## Point defects in crystals that contain gallium: maximum gap near the Fermi level, maximum shift of a host atom and outward shift of the neighbours

Here we have calculated the maximum gap near the Fermi level, maximum shift of a host atom and outward shift of the neighbours for 17 point defects in crystals that contain gallium, using LDA as the method and GPAW 26.7.0 as the program, and collected the results in a table.

```json
[
  {"crystal": "GaAs", "crystal structure": "wurtzite", "defect": "As vacancy, cell of 35 atoms", "max. gap near the Fermi level (eV)": 0.21, "max. shift of a host atom (Å)": 0.59, "mean outward shift of neighbours (Å)": -0.264},
  {"crystal": "Al3Ga4As7", "crystal structure": "Cm", "defect": "As vacancy (site 7 of 7), cell of 27 atoms", "max. gap near the Fermi level (eV)": 0.31, "max. shift of a host atom (Å)": 0.59, "mean outward shift of neighbours (Å)": -0.262},
  {"crystal": "AlGa4As5", "crystal structure": "Cm", "defect": "As vacancy (site 3 of 5), cell of 29 atoms", "max. gap near the Fermi level (eV)": 0.40, "max. shift of a host atom (Å)": 0.35, "mean outward shift of neighbours (Å)": -0.298},
  {"crystal": "AlGaInAs3", "crystal structure": "Pmm2", "defect": "Ga-on-In antisite (site 2 of 2), cell of 24 atoms", "max. gap near the Fermi level (eV)": 0.42, "max. shift of a host atom (Å)": 0.13, "mean outward shift of neighbours (Å)": -0.123},
  {"crystal": "GaIn3As4", "crystal structure": "P-43m", "defect": "As vacancy, cell of 31 atoms", "max. gap near the Fermi level (eV)": 0.43, "max. shift of a host atom (Å)": 0.47, "mean outward shift of neighbours (Å)": -0.219},
  {"crystal": "Al2Ga2InAs5", "crystal structure": "Imm2", "defect": "Al vacancy (site 2 of 2), cell of 29 atoms", "max. gap near the Fermi level (eV)": 0.47, "max. shift of a host atom (Å)": 0.36, "mean outward shift of neighbours (Å)": -0.268},
  {"crystal": "GaBSbAs", "crystal structure": "R3m", "defect": "As vacancy, cell of 27 atoms", "max. gap near the Fermi level (eV)": 0.49, "max. shift of a host atom (Å)": 0.54, "mean outward shift of neighbours (Å)": 0.163},
  {"crystal": "GaAlAs2", "crystal structure": "Cm", "defect": "Al vacancy (site 3 of 3), cell of 23 atoms", "max. gap near the Fermi level (eV)": 0.64, "max. shift of a host atom (Å)": 0.22, "mean outward shift of neighbours (Å)": -0.165},
  {"crystal": "Ga5As4P", "crystal structure": "R3m", "defect": "P-on-As antisite (site 4 of 4), cell of 30 atoms", "max. gap near the Fermi level (eV)": 0.67, "max. shift of a host atom (Å)": 0.06, "mean outward shift of neighbours (Å)": -0.058},
  {"crystal": "Ga2AsP", "crystal structure": "Cmm2", "defect": "Ga vacancy (site 4 of 4), cell of 31 atoms", "max. gap near the Fermi level (eV)": 0.83, "max. shift of a host atom (Å)": 0.36, "mean outward shift of neighbours (Å)": -0.269},
  {"crystal": "Al2Ga4As3P3", "crystal structure": "P3m1", "defect": "P-on-As antisite (site 3 of 3), cell of 36 atoms", "max. gap near the Fermi level (eV)": 0.88, "max. shift of a host atom (Å)": 0.07, "mean outward shift of neighbours (Å)": -0.060},
  {"crystal": "GaCu2BSe4", "crystal structure": "I-4", "defect": "Ga-on-B antisite, cell of 32 atoms", "max. gap near the Fermi level (eV)": 0.96, "max. shift of a host atom (Å)": 0.30, "mean outward shift of neighbours (Å)": 0.293},
  {"crystal": "BeGaAgS3", "crystal structure": "P-1", "defect": "Ga vacancy, cell of 35 atoms", "max. gap near the Fermi level (eV)": 0.98, "max. shift of a host atom (Å)": 1.01, "mean outward shift of neighbours (Å)": 0.148},
  {"crystal": "AlGa2InS6", "crystal structure": "R3", "defect": "In-on-Ga antisite (site 1 of 2), cell of 30 atoms", "max. gap near the Fermi level (eV)": 1.05, "max. shift of a host atom (Å)": 0.13, "mean outward shift of neighbours (Å)": 0.099},
  {"crystal": "Al4Ga2As3P3", "crystal structure": "Pm", "defect": "Ga-on-Al antisite (site 1 of 4), cell of 24 atoms", "max. gap near the Fermi level (eV)": 1.19, "max. shift of a host atom (Å)": 0.01, "mean outward shift of neighbours (Å)": 0.006},
  {"crystal": "Al2GaInS6", "crystal structure": "R3", "defect": "Al vacancy (site 2 of 2), cell of 29 atoms", "max. gap near the Fermi level (eV)": 1.32, "max. shift of a host atom (Å)": 0.29, "mean outward shift of neighbours (Å)": 0.035},
  {"crystal": "GaAlP2", "crystal structure": "Cm", "defect": "Al-on-Ga antisite (site 2 of 2), cell of 32 atoms", "max. gap near the Fermi level (eV)": 1.39, "max. shift of a host atom (Å)": 0.01, "mean outward shift of neighbours (Å)": -0.006}
]
```

The maximum gap near the Fermi level and the outward shift of the neighbours generally go up together here: where the maximum gap near the Fermi level is larger, the outward shift of the neighbours is usually larger too. An exception can be found in the Ga vacancy in Ga2AsP and the Ga-on-In antisite in AlGaInAs3. With 0.83 eV, the Ga vacancy in Ga2AsP has a larger maximum gap near the Fermi level than the Ga-on-In antisite in AlGaInAs3 with 0.42 eV, yet its outward shift of the neighbours (-0.269 Å) is smaller than the outward shift of the neighbours of the Ga-on-In antisite in AlGaInAs3 (-0.123 Å). The tendency also fails for the Al-on-Ga antisite in GaAlP2 compared with the As vacancy in GaBSbAs. Here the Al-on-Ga antisite in GaAlP2 is the crystal with the larger maximum gap near the Fermi level (1.39 eV versus 0.49 eV), and still its outward shift of the neighbours is smaller, since it comes to -0.006 Å, whereas the As vacancy in GaBSbAs has 0.163 Å.